Below are PET-MAD-S 1.6 results for 14 crystals that contain carbon. The calculations were run in UPET 0.3.1 and give the volume per atom, maximum zone-centre phonon frequency without LO shift, transverse speed of sound and Young's modulus of each crystal. The calculations do not establish that each crystal can be made. Some of the crystals exist only on paper.

| crystal | structure | volume per atom (Å³) | max. phonon at Γ, no LO shift (cm⁻¹) | transverse speed of sound (km/s) | Young's modulus (GPa) |
|---|---|---|---|---|---|
| Nb3V2CN4 | Amm2 | 10.12 | 638.9 | 5.28 | 489.74 |
| ZrTi2VC4 | C2/m | 10.66 | 730.8 | 5.42 | 398.07 |
| Ta3WC4 | Pm-3m | 10.88 | 556.2 | 3.22 | 390.15 |
| Si4PbC5 | I-4 | 11.66 | 810.9 | 5.22 | 354.01 |
| Ta3NbC4 | I4/mmm | 11.15 | 610.2 | 3.30 | 351.76 |
| Zr3Hf3CN5 | P2/m | 12.06 | 593.5 | 3.71 | 346.44 |
| TaSi4C5 | Imm2 | 11.07 | 864.0 | 4.86 | 315.13 |
| Nb4CN3 | Cmmm | 10.99 | 718.2 | 3.83 | 307.26 |
| Al2W4CN | P-3m1 | 12.81 | 705.0 | 2.86 | 279.36 |
| TiNbSiC | R3m | 13.46 | 639.3 | 4.32 | 259.91 |
| TaNb2C3 | Cm | 11.64 | 571.8 | 2.93 | 220.61 |
| Ga2CS | R-3m | 13.06 | 478.7 | 3.78 | 210.03 |
| Ge3C | Cm | 16.92 | 609.5 | 3.39 | 160.58 |
| TaSi4Ge4C | R3m | 19.29 | 733.7 | 2.56 | 89.25 |

Of all crystals listed, Nb3V2CN4 has the highest Young's modulus (489.74 GPa). TaSi4Ge4C has the lowest Young's modulus (89.25 GPa). There is an inverse tendency between Young's modulus and volume per atom. Crystals with a higher Young's modulus mostly show a smaller volume per atom. Compare Si4PbC5 with Nb4CN3. The Young's modulus is 354.01 GPa for Si4PbC5 and 307.26 GPa for Nb4CN3. The volume per atom, however, is 11.66 Å³ for Si4PbC5 and 10.99 Å³ for Nb4CN3, so that of Si4PbC5 is larger. Zr3Hf3CN5 and TaNb2C3 form another exception. The Young's modulus of Zr3Hf3CN5 (346.44 GPa) is higher than that of TaNb2C3 (220.61 GPa). The volume per atom of Zr3Hf3CN5 (12.06 Å³) is, however, larger than that of TaNb2C3 (11.64 Å³).